Computed values of degree of spin polarisation near the Fermi level, density of states near the Fermi level and maximum atomic spin moment for crystals of space group P4/nmm

The table lists the degree of spin polarisation near the Fermi level, density of states near the Fermi level and maximum atomic spin moment of 10 crystals of space group P4/nmm, calculated with PBEsol in VASP. The structures used here had been relaxed previously with a separate method, PBE. Unlike the other columns, the mean atomic mass is obtained directly from the formula and not from the calculations.

| crystal | degree of spin polarisation (%) | DOS within 0.2 eV of the Fermi level (states/eV per atom) | max. spin moment of an atom (μB) | mean atomic mass (u) |
|---|---|---|---|---|
| CeAsS | 81 | 1.8 | 0.6 | 82 |
| VMnP | 28 | 0.8 | 1.5 | 46 |
| YMnAs2 | 1 | 0.4 | 1.9 | 73 |
| CrSbPO | 4 | 0.5 | 2.0 | 55 |
| MnGaGe | 5 | 0.6 | 2.1 | 66 |
| LaCrPO | 25 | 0.3 | 2.1 | 59 |
| CrBiPO | 17 | 0.4 | 2.1 | 77 |
| Fe2As | 71 | 1.0 | 2.5 | 62 |
| Mn2As | 47 | 0.5 | 3.0 | 62 |
| CaMnBi2 | 18 | 0.7 | 3.7 | 128 |

The maximum atomic spin moment ranges from 0.6 μB for CeAsS to 3.7 μB for CaMnBi2. For these crystals, the maximum atomic spin moment and the mean atomic mass appear unrelated.

It cannot be inferred from these calculations that all of the crystals are obtainable in practice, and some have so far been proposed only theoretically.